The table lists 11 crystals of four elements with their bulk modulus and volume per atom. All values were calculated with PBEsol in VASP 6.6.1.

```
crystal	structure	bulk modulus (GPa)	volume per atom (Å³)
TiAlCoPt	P4mm	196.78	13.5
BaZr2PbO6	Pmm2	144.55	14.6
GaAuAsP	Pmm2	81.91	21.5
LiMgCdPd	F-43m	75.61	16.5
Al6Sb2As3P	C2	66.92	24.5
AlIn3As2P2	Pm	65.12	25.3
AlGaInAs3	P3m1	63.68	24.6
ZnHg2SeS2	I-4m2	62.18	24.3
GaIn2As2P	Imm2	60.49	25.3
ZnCd3Se3S	Amm2	55.98	25.8
CdHg2Te2S	Imm2	46.77	31.2
```

As a rule, the bulk modulus is lower where the volume per atom is larger. The rule does not always hold. ZnHg2SeS2 and AlIn3As2P2 are a counterexample. With 25.3 Å³ against 24.3 Å³, AlIn3As2P2 has the larger volume per atom. But its bulk modulus is higher: 65.12 GPa, against 62.18 GPa for ZnHg2SeS2. The bulk modulus is highest for TiAlCoPt (196.78 GPa) and lowest for CdHg2Te2S (46.77 GPa). The bulk modulus averages 54.98 GPa over the 3 crystals that contain sulfur. Over the other crystals it averages 94.38 GPa.